Computed formation energy and maximum zone-centre phonon frequency without LO shift of crystals of four elements

The table lists 10 crystals of four elements with their formation energy and maximum zone-centre phonon frequency without LO shift, calculated with MACE-MPA-0 in MACE.

| crystal | formation energy (eV/atom) | max. phonon at Γ, no LO shift (cm⁻¹) |
|---|---|---|
| LaFePtSn2 (I-4m2) | -0.47 | 181 |
| ZrTaSiGe (Pmmm) | -0.32 | 280 |
| HfTi2TaSi4 (Pmm2) | -0.43 | 371 |
| Ta2VMoC2 (P3m1) | -0.46 | 599 |
| ZnGeBi2O6 (R3) | -1.52 | 602 |
| KNa2AuO2 (Imm2) | -0.89 | 624 |
| LaSc2InO6 (R32) | -3.09 | 640 |
| SrZr2SnO6 (Amm2) | -2.96 | 726 |
| ScAl4Ga3N8 (Cm) | -1.11 | 761 |
| LiGaSiO4 (C2/m) | -2.39 | 936 |

Comparing any two crystals, the one with the higher formation energy usually has the lower maximum zone-centre phonon frequency without LO shift. The tendency does not hold for HfTi2TaSi4 and LaFePtSn2. Although HfTi2TaSi4 has the higher formation energy, -0.43 eV/atom compared with -0.47 eV/atom, its maximum zone-centre phonon frequency without LO shift of 371 cm⁻¹ is higher than the 181 cm⁻¹ of LaFePtSn2. The formation energy ranges from -3.09 eV/atom for LaSc2InO6 to -0.32 eV/atom for ZrTaSiGe.